**Crystals of three elements: densities**

The following table contains calculated values of the densities for 9 crystals of three elements. The calculations were carried out in the unnamed code with PBE. The mean atomic mass is determined by the formula alone and does not come from the calculations.

| crystal | structure | density (g/cm³) | mean atomic mass (u) |
|---|---|---|---|
| Sc2AlN3 | P6_3mc | 3.36 | 26.5 |
| ZrGaH4 | P4/mmm | 5.01 | 27.5 |
| KBe2Br | Cmmm | 1.71 | 34.3 |
| Mg2ZnS3 | I-4m2 | 2.63 | 35.0 |
| ZrTi2C3 | I4/mmm | 5.49 | 37.2 |
| BaTiO3 | Cmmm | 5.96 | 46.6 |
| ZrFeOs | P4/nmm | 11.56 | 112.4 |
| GeSbTe3 | P4/mmm | 5.00 | 115.4 |
| PtReB | P4/mmm | 16.57 | 130.7 |

Crystals with a higher density mostly have a higher mean atomic mass as well. An exception is found in Sc2AlN3 and KBe2Br: Sc2AlN3 has the higher density of the two (3.36 g/cm³ against 1.71 g/cm³), yet its mean atomic mass is lower than that of KBe2Br (26.5 u against 34.3 u). The lower density of KBe2Br compared with Sc2AlN3 results from the room taken up by its atoms: the volume per atom is 33.34 Å³ for KBe2Br against 13.09 Å³ for Sc2AlN3. The mean atomic mass of KBe2Br is in fact larger, but density is mass per volume, and the difference in volume is the greater effect. Similarly, the tendency is not reproduced in the comparison of ZrGaH4 with Mg2ZnS3. Of the two, ZrGaH4 has the higher density (5.01 g/cm³, compared with 2.63 g/cm³ for Mg2ZnS3), while its mean atomic mass (27.5 u) is lower than that of Mg2ZnS3 (35.0 u). Mg2ZnS3 is the less dense of the two although its atoms are heavier. This is explained by the larger volume per atom of Mg2ZnS3, 22.10 Å³ against 9.12 Å³ for ZrGaH4. Since density is the mean atomic mass divided by the volume per atom, the larger volume outweighs the larger mass. The density is nearly the same for ZrGaH4 and GeSbTe3, at 5.01 g/cm³ and 5.00 g/cm³. Their mean atomic mass, however, is 27.5 u and 115.4 u.